The table below lists the ionisation energy, electron affinity and band gap of 8 films that contain selenium, as calculated with HISS+SOC in the unnamed code. Prior to these calculations, each crystal structure was relaxed with HSE06.

| crystal | crystal structure | film | ionisation energy (eV) | electron affinity (eV) | band gap (eV) |
|---|---|---|---|---|---|
| Mg2ZnSe2S(100) | Cmc2_1 | 6.2 Å | 6.719 | 2.805 | 3.913 |
| Bi2SeO6(110) | Ccce | 5.3 Å | 7.688 | 3.099 | 4.590 |
| ScInSe2(11-20) | R3m | 3.8 Å | 6.137 | 3.217 | 2.921 |
| Zn4CdTeSe4(11-20) | R3m | 8.2 Å | 6.143 | 3.491 | 2.652 |
| SrAgBiSe3(010) | P2_1/m | 4.2 Å | 5.881 | 3.522 | 2.360 |
| Ag2SnSeS2(100) | Cmc2_1 | 6.1 Å | 6.787 | 3.703 | 3.083 |
| GaCdSbSe(11-20) | R3m | 19.4 Å | 5.332 | 3.859 | 1.473 |
| Ag2SnTe2Se(010) | Cmc2_1 | 13.4 Å | 5.427 | 4.341 | 1.086 |

At one end of the range lies Bi2SeO6(110), whose band gap of 4.590 eV is the largest in the table. At the other end lies Ag2SnTe2Se(010), with 1.086 eV. If the crystals are compared pairwise, the one with the higher ionisation energy mostly also has the larger band gap. An exception to this is found in Zn4CdTeSe4(11-20) and ScInSe2(11-20). The ionisation energy of Zn4CdTeSe4(11-20) is higher (6.143 eV against 6.137 eV), yet its band gap is smaller, at 2.652 eV compared with 2.921 eV.